The data set covers 9 crystals with the Heusler structure. Their Fermi velocities are computed values, from PBEsol calculations run in GPAW. The calculations use structures previously relaxed with a different method, PBE. Unlike the other columns, the mean atomic mass comes straight from the composition and involves no calculation of the crystal.

| crystal | mean Fermi velocity (×10⁵ m/s) | mean atomic mass (u) |
|---|---|---|
| CdFe2Hg | 1.40 | 106.17 |
| MnGaCo2 | 1.91 | 60.63 |
| CoAg2Pb | 2.01 | 120.47 |
| Mn2WSn | 2.80 | 103.11 |
| TiCo2Sn | 3.06 | 71.11 |
| TiBeCo2 | 3.20 | 43.69 |
| Al2CoRu | 4.50 | 53.49 |
| In2NiSn | 5.72 | 101.76 |
| LiMg2Ag | 10.59 | 40.86 |

Across the set, Fermi velocity ranges from 1.40 ×10⁵ m/s for CdFe2Hg to 10.59 ×10⁵ m/s for LiMg2Ag. There is a broad tendency for a higher mean atomic mass to go with a lower Fermi velocity. The trend does not hold for Mn2WSn and MnGaCo2. Although Mn2WSn has the higher mean atomic mass of the two (103.11 u versus 60.63 u), its Fermi velocity of 2.80 ×10⁵ m/s is higher than that of MnGaCo2 (1.91 ×10⁵ m/s).